### Calculated defect formation energy, maximum shift of a host atom and outward shift of the neighbours for point defects in crystals that contain titanium

In this exercise we look at 7 point defects in crystals that contain titanium. Their defect formation energy, maximum shift of a host atom and outward shift of the neighbours were calculated with PBE, using Quantum ESPRESSO, and are listed in the table.

| crystal | crystal structure | defect | defect formation energy (eV) | max. shift of a host atom (Å) | mean outward shift of neighbours (Å) |
|---|---|---|---|---|---|
| TiO2 | Pnma | O vacancy (3-fold site), cell of 23 atoms | 5.1 | 0.33 | 0.0 |
| BaSrTi2O6 | P4mm | Ti vacancy (5-fold site), cell of 29 atoms | 14.3 | 0.25 | 0.2 |
| TiNbRu2 | Heusler | Nb vacancy, cell of 31 atoms | 1.1 | 0.11 | 0.0 |
| Hf3TiN4 | Pm-3m | Ti vacancy, cell of 31 atoms | 1.7 | 0.10 | 0.1 |
| Ti2Zn | I4/mmm | Zn vacancy, cell of 26 atoms | 1.6 | 0.08 | 0.0 |
| Ti2AlCu | Pmmm | Cu-on-Al antisite, cell of 32 atoms | 0.8 | 0.03 | 0.0 |
| TiNb2MoN4 | P3m1 | Nb-on-Mo antisite, cell of 32 atoms | -1.6 | 0.02 | 0.0 |

On the whole, the maximum shift of a host atom is larger where the defect formation energy is higher. The tendency does not hold for the Ti vacancy in BaSrTi2O6 and the O vacancy in TiO2: the Ti vacancy in BaSrTi2O6 has the higher defect formation energy, 14.3 eV against 5.1 eV, but a smaller maximum shift of a host atom, 0.25 Å against 0.33 Å. Of all the crystals listed, the O vacancy in TiO2 has the largest maximum shift of a host atom (0.33 Å) and the Nb-on-Mo antisite in TiNb2MoN4 the smallest (0.02 Å). Here the defects are treated as neutral, with their energies given for exchange of atoms with the pure elements.